# Table of formation energy, estimated Vickers hardness, Poisson's ratio and density for crystals that contain antimony

Using MACE with MACE-MPA-0, I obtained formation energy, estimated Vickers hardness, Poisson's ratio and density for 11 crystals that contain antimony. These are listed in the table.

```
crystal         structure  formation energy (eV/atom)  estimated Vickers hardness (GPa)  Poisson's ratio  density (g/cm³)
B6SbAsP4             C222                      -0.136                              10.8             0.30              4.1
Al4SbAs2P            Pmm2                      -0.410                               5.2             0.31              3.6
Al4SbAs2P             R3m                      -0.399                               5.0             0.31              3.6
Ga4B2SbAsP4          C222                      -0.095                               4.6             0.31              4.6
GaIn3SbP3            Amm2                      -0.217                               4.0             0.31              4.8
Al2Ga2Sb3As            Pm                      -0.206                               4.0             0.28              4.6
AlGa2InSb4           Pmm2                      -0.148                               3.5             0.29              5.1
Al2GaIn3Sb4As2         Cm                      -0.189                               3.4             0.30              5.0
In8Sb3As3P2          P3m1                      -0.167                               3.0             0.32              5.2
Al2In6Sb5As3           C2                      -0.176                               2.9             0.31              5.1
AlIn2BSb4           P-4m2                       0.121                               2.8             0.33              5.3
```

On the whole, a higher density goes with a lower estimated Vickers hardness in this table. This does not hold for B6SbAsP4 and Al4SbAs2P (R3m). Although B6SbAsP4 has the higher density (4.1 g/cm³ against 3.6 g/cm³), its estimated Vickers hardness of 10.8 GPa is higher than that of Al4SbAs2P (R3m), 5.0 GPa. The highest estimated Vickers hardness in the table belongs to B6SbAsP4 (10.8 GPa), the lowest to AlIn2BSb4 (2.8 GPa).